### Films that contain arsenic, with electron affinity and minimum direct gap

The table lists electron affinity and minimum direct gap for 9 films that contain arsenic. All values were calculated with LDA in SIESTA. Structures were relaxed beforehand with PBEsol, not with the method used here.

```
crystal	crystal structure	film	electron affinity (eV)	minimum direct gap (eV)
InBAs2(11-20)	R3m	5.7 Å	3.9	0.555
Al3In2SbAs4(11-20)	R3m	6.3 Å	4.9	0.342
Ga4InAs5(100)	I-4	18.2 Å	4.2	0.882
AlBAsN(11-20)	R3m	8.1 Å	4.4	0.936
In3Sb2As(11-20)	P3m1	6.8 Å	4.6	0.550
In2AsP(11-20)	R3m	4.2 Å	3.7	1.923
GaAlAs2(11-20)	R3m	4.0 Å	3.8	1.883
Ga2AsCl(100)	Pmn2_1	8.0 Å	4.2	1.307
AlGa2As3(010)	Imm2	12.1 Å	4.3	1.335
```

A tendency is seen: as the minimum direct gap rises, the electron affinity mostly falls. Compare AlGa2As3(010) (minimum direct gap 1.335 eV, electron affinity 4.3 eV) with InBAs2(11-20) (minimum direct gap 0.555 eV, electron affinity 3.9 eV). AlGa2As3(010) has the larger minimum direct gap, yet the larger electron affinity.